In the following table, 11 films that contain molybdenum are compared by their density of states near the Fermi level and work function, each value calculated with r2SCAN+rVV10 in VASP 6.6.1. Relaxed structures were taken from a prior step with PBEsol.

| crystal | crystal structure | film | DOS within 0.2 eV of the Fermi level (states/eV per atom) | work function (eV) |
|---|---|---|---|---|
| ZrIr2MoSi2(010) | Pmc2_1 | 7.2 Å | 0.779 | 4.021 |
| Pt2Mo(001) | Immm | 12.4 Å | 0.791 | 5.628 |
| WMo3Si8(010) | Immm | 11.7 Å | 0.259 | 4.650 |
| Zr3MoC4(010) | C2/m | 4.9 Å | 0.389 | 3.581 |
| Ta3Mo2(010) | Fmmm | 6.9 Å | 1.033 | 4.905 |
| Nb2WMo2(10-11) | R-3m | 11.3 Å | 0.702 | 3.456 |
| AlMoB(001) | Cmcm | 9.3 Å | 0.403 | 4.440 |
| TiRuMo2N2(100) | Imm2 | 6.3 Å | 0.596 | 4.084 |
| TaWMo2Si8(010) | Cmm2 | 7.9 Å | 0.383 | 4.524 |
| TiNbMo2(010) | Imm2 | 4.4 Å | 1.222 | 4.470 |
| W4Mo(100) | C2/m | 19.3 Å | 0.547 | 4.429 |

As far as this table shows, the density of states near the Fermi level cannot be told from the work function. The work function spans from 3.456 eV for Nb2WMo2(10-11) up to 5.628 eV for Pt2Mo(001). TaWMo2Si8(010) and TiNbMo2(010) have nearly the same work function, 4.524 eV and 4.470 eV, but clearly different density of states near the Fermi level, 0.383 states/eV per atom and 1.222 states/eV per atom.